## Results for point defects in crystals that contain bismuth: distance to the site's neighbours and change in volume per atom

Using CP2K, the distance to the site's neighbours and change in volume per atom of 14 point defects in crystals that contain bismuth were calculated with PBE. The results are tabulated below.

| crystal | crystal structure | defect | mean distance to neighbours (Å) | change in volume (%) |
|---|---|---|---|---|
| Bi2SeO2 | I4/mmm | Br-doped, cell of 25 atoms | 3.64 | 1.56 |
| CsBi2 | cubic Laves | Cd-doped, cell of 24 atoms | 3.49 | −0.31 |
| La4BiSb3 | Pm-3m | Sn-doped, cell of 32 atoms | 3.29 | −0.32 |
| Sr4Sn2BiSbP4 | I4mm | Ba-doped, cell of 24 atoms | 3.28 | 1.54 |
| Bi | R-3m | 12.5% Pb | 3.18 | −1.41 |
| LuBi | rock salt | 6.25% Hf | 3.05 | −0.67 |
| PtBi2 | P31m | 5.56% Pb | 2.83 | −0.19 |
| AlInBiAs | R3m | 25% Se | 2.74 | −1.67 |
| YPtBi | half-Heusler | Si-doped, cell of 24 atoms | 2.72 | −1.79 |
| RuBiO3 | R3c | Cd-doped, cell of 30 atoms | 2.53 | −0.56 |
| Y2BiO2 | I4/mmm | 25% S | 2.50 | 10.19 |
| NbZn2BiN4 | Pm | Pb-doped, −0.75% biaxial strain in the (010) plane, cell of 32 atoms | 2.45 | −0.29 |
| YBiO4 | I4_1/amd | Pb-doped, cell of 24 atoms | 2.42 | 0.95 |
| GaInBi2O6 | R3 | Cd-doped, cell of 30 atoms | 2.22 | −2.06 |

The change in volume per atom and the distance to the site's neighbours do not appear to be related in any clear way here. The change in volume per atom is largest for Y2BiO2 with 25% S and smallest for Cd-doped GaInBi2O6, with values of 10.19 % and −2.06 % respectively. The 3 crystals that contain yttrium have a mean change in volume per atom of 3.12 %, against −0.40 % for the remaining crystals.